This table covers 12 crystals of space group P2_1 that contain germanium. The lattice parameter b, Young's modulus and lattice parameter a shown for each were calculated with PET-OMat-S, with UPET as the code.

```
crystal   b (Å)  Young's modulus (GPa)  a (Å)
PdMoGe2    4.95                  140.2   4.99
MnFeGe2    4.72                  186.8   4.73
CoIrGe2    4.79                   99.6   4.85
FeMoGe2    4.82                  188.8   4.90
CoReGe2    4.80                  190.8   4.82
CrCoGe2    4.68                  187.9   4.75
MnPtSiGe   4.67                  141.2   4.67
ZrTiSiGe   5.23                  188.4   6.85
NbMnGe2    5.02                  157.2   5.02
CoPdSiGe   4.61                  121.6   4.66
PdWGe2     4.92                  158.1   5.02
Pd4Si3Ge   6.23                  125.8   5.72
```

On the whole, the lattice parameter b goes up with the lattice parameter a: where the lattice parameter a is larger, the lattice parameter b is mostly larger too. The trend does not hold for CoIrGe2 and CoReGe2. The lattice parameter a is 4.85 Å for CoIrGe2 and 4.82 Å for CoReGe2, while the lattice parameter b is 4.79 Å for CoIrGe2, which is smaller than the 4.80 Å of CoReGe2. On average, the lattice parameter a is 5.47 Å for the 4 crystals that contain silicon and 4.88 Å for all others.